In this exercise we examine 8 crystals that contain tellurium. The table reports their minimum optical phonon frequency, maximum zone-centre phonon frequency without LO shift and formation energy, each calculated with PBEsol as implemented in Quantum ESPRESSO.

```
crystal    structure  min. optical phonon at Γ (cm⁻¹)  max. phonon at Γ, no LO shift (cm⁻¹)  formation energy (eV/atom)
HgTe          P6_422                            -30.9                                 152.6                     -0.0583
Cd2HgTeS2       P3m1                             20.9                                 283.0                     -0.3678
Li3SbTe3S        R3m                             27.7                                 397.8                     -0.5035
LiTaTe2     P6_3/mmc                             31.9                                 340.5                     -0.5549
AlAuTe2        P-3m1                             72.0                                 228.6                     -0.0939
ReTeS          F-43m                             85.1                                 445.1                     -0.4149
Ba2MgTeO6      Fm-3m                            122.1                                 704.6                     -2.3249
CrFeTe2        P-3m1                            151.3                                 223.8                      0.0571
```

The maximum zone-centre phonon frequency without LO shift and the formation energy tend to move in opposite directions: where the maximum zone-centre phonon frequency without LO shift is higher, the formation energy is mostly lower. One exception is ReTeS. Its maximum zone-centre phonon frequency without LO shift of 445.1 cm⁻¹ exceeds the 340.5 cm⁻¹ of LiTaTe2, while its formation energy, at -0.4149 eV/atom, is higher than that of LiTaTe2, at -0.5549 eV/atom. Of the crystals in the table, CrFeTe2 has the highest formation energy, at 0.0571 eV/atom, and Ba2MgTeO6 the lowest, at -2.3249 eV/atom. The phonon frequencies in the table include negative values. These correspond to imaginary frequencies, so the structure cannot be regarded as stable in this form.